The table below lists the mean nearest-neighbour distance and surface energy of 10 films with (010) faces, all calculated with SevenNet-0 in SevenNet.

| crystal | crystal structure | film | mean nearest-neighbour distance (Å) | surface energy (J/m²) |
|---|---|---|---|---|
| AlCuPt(010) | Ima2 | 9.8 Å | 2.432 | 1.2 |
| Te(010) | Pm-3m | 11.4 Å | 3.067 | 0.1 |
| Al3Ga3Sb2As4(010) | Cm | 18.8 Å | 2.499 | 0.6 |
| Sc2GaN3(010) | Immm | 4.5 Å | 2.113 | 0.9 |
| Al4GaAs5(010) | Imm2 | 10.1 Å | 2.446 | 0.6 |
| UReB4(010) | Cmmm | 9.3 Å | 1.982 | 2.0 |
| Pt2SiGe(010) | P2_1/m | 3.7 Å | 2.384 | 0.9 |
| Ti2Al3Cu(010) | Cm | 7.7 Å | 2.586 | 1.6 |
| CuAsS(010) | Pnma | 3.8 Å | 2.218 | 0.3 |
| TaNbAl6(010) | C2/m | 7.7 Å | 2.712 | 1.5 |

The mean nearest-neighbour distance ranged from 1.982 Å for UReB4(010) up to 3.067 Å for Te(010). Comparing the surface energy with the mean nearest-neighbour distance gave no clear pattern for this set.